**Crystals that contain chromium, calculated bulk modulus, shear modulus, volume per atom and Debye temperature**

Calculated values (SevenNet-l3i5, SevenNet) of the bulk modulus, shear modulus, volume per atom and Debye temperature for 11 crystals that contain chromium follow.

\begin{tabular}{lrrrr}
\hline
crystal & bulk modulus (GPa) & shear modulus (GPa) & volume per atom (Å³) & elastic Debye temperature (K) \\
\hline
ZrCrSb2 (P-3m1) & 62.17 & 28.8 & 22.71 & 236.86 \\
VCr4CuS8 (F-43m) & 89.64 & 34.5 & 17.78 & 382.33 \\
Cr2Al2C3 (C2/m) & 142.95 & 63.3 & 10.24 & 575.20 \\
TiCrAsC (R3m) & 175.38 & 63.2 & 12.24 & 458.18 \\
ZrCrN2 (P-3m1) & 180.50 & 78.0 & 10.69 & 517.71 \\
ZrHfCrN3 (P3m1) & 193.43 & 60.7 & 10.82 & 387.07 \\
NbCrC (P3m1) & 211.19 & 51.0 & 12.29 & 391.49 \\
LaCr2B6 (Immm) & 222.29 & 134.1 & 9.58 & 740.02 \\
HfCrN2 (P4/mmm) & 240.45 & 74.0 & 10.59 & 412.44 \\
ZrCr3N4 (R-3m) & 263.94 & 73.5 & 9.65 & 529.62 \\
Cr4FeCoB4 (P4/m) & 305.55 & 131.5 & 8.89 & 705.15 \\
\hline
\end{tabular}

On the whole, as Debye temperature rises, volume per atom falls, with some departures. The tendency fails for Cr2Al2C3 and ZrCr3N4. Although Cr2Al2C3 has the higher Debye temperature (575.20 K against 529.62 K), its volume per atom is larger (10.24 Å³ against 9.65 Å³). VCr4CuS8 (Debye temperature 382.33 K) and ZrHfCrN3 (Debye temperature 387.07 K) are close in Debye temperature but differ clearly in volume per atom, 17.78 Å³ against 10.82 Å³.